**Crystals that contain aluminium: band gap, mean nearest-neighbour distance and maximum zone-centre phonon frequency without LO shift**

Below are 10 crystals that contain aluminium. For each, band gap, mean nearest-neighbour distance and maximum zone-centre phonon frequency without LO shift were calculated with PBEsol, using VASP 6.6.1.

| crystal | structure | band gap (eV) | mean nearest-neighbour distance (Å) | max. phonon at Γ, no LO shift (cm⁻¹) |
|---|---|---|---|---|
| MgHfAl2O6 | P4/mmm | 2.13 | 1.9468 | 887.94 |
| AlAgGe | half-Heusler | 0.00 | 2.6478 | 225.36 |
| MgAl2AgAu2 | P-3m1 | 0.00 | 2.6882 | 272.65 |
| AlIn4As5 | R3m | 0.00 | 2.5786 | 349.76 |
| Al4CuIr | I422 | 0.00 | 2.5455 | 347.68 |
| Al2In2P3N | Pmm2 | 0.17 | 2.2052 | 643.56 |
| HfAlW | P-6m2 | 0.00 | 2.7127 | 236.79 |
| AlMoN2 | P-3m1 | 0.00 | 2.0536 | 720.79 |
| YScAl2N4 | Pmm2 | 0.71 | 2.0987 | 695.92 |
| Y2Al3N5 | Immm | 1.04 | 2.1253 | 733.30 |

The maximum zone-centre phonon frequency without LO shift is highest for MgHfAl2O6 (887.94 cm⁻¹) and lowest for AlAgGe (225.36 cm⁻¹). Sorted by mean nearest-neighbour distance, the crystals show a mostly falling maximum zone-centre phonon frequency without LO shift. A crystal with a larger mean nearest-neighbour distance usually has a lower maximum zone-centre phonon frequency without LO shift. MgAl2AgAu2 and AlAgGe break the trend. The mean nearest-neighbour distance is larger for MgAl2AgAu2 (2.6882 Å) than for AlAgGe (2.6478 Å). The maximum zone-centre phonon frequency without LO shift is higher for MgAl2AgAu2 (272.65 cm⁻¹) than for AlAgGe (225.36 cm⁻¹). 4 crystals contain nitrogen. Their mean maximum zone-centre phonon frequency without LO shift is 698.39 cm⁻¹. For the others it is 386.70 cm⁻¹.